**Density of states near the Fermi level, mean nearest-neighbour distance and surface energy for films with (110) faces that contain tin**

We calculated the density of states near the Fermi level, mean nearest-neighbour distance and surface energy of 8 films with (110) faces that contain tin. The method was PBE, and the program was Quantum ESPRESSO 7.5. The results are in the table.

| crystal | crystal structure | film | DOS within 0.2 eV of the Fermi level (states/eV per atom) | mean nearest-neighbour distance (Å) | surface energy (J/m²) |
|---|---|---|---|---|---|
| InSn(110) | P4/mmm | 7.0 Å | 0.471 | 3.15 | 0.4 |
| In2AgSn(110) | P4/mmm | 9.4 Å | 0.565 | 3.03 | 0.4 |
| PdSn4(110) | Ccce | 8.6 Å | 0.462 | 2.74 | 0.5 |
| Sn(110) | I4_1/amd | 8.4 Å | 0.702 | 3.02 | 0.5 |
| IrSn4(110) | Ccce | 11.3 Å | 0.406 | 2.71 | 0.7 |
| CuSnP2(110) | I-42d | 5.9 Å | 0.460 | 2.31 | 0.7 |
| NiCuAgSn(110) | F-43m | 6.6 Å | 0.517 | 2.65 | 0.9 |
| MnNi2Sn(110) | Heusler | 6.4 Å | 0.627 | 2.55 | 1.2 |

We saw a tendency in the table. Where the surface energy was higher, the mean nearest-neighbour distance was mostly smaller. An exception appeared with NiCuAgSn(110). Its surface energy of 0.9 J/m² exceeded the 0.7 J/m² of CuSnP2(110). Its mean nearest-neighbour distance of 2.65 Å was nonetheless larger than that of CuSnP2(110), which was 2.31 Å. The mean nearest-neighbour distance was largest for InSn(110) (3.15 Å) and smallest for CuSnP2(110) (2.31 Å).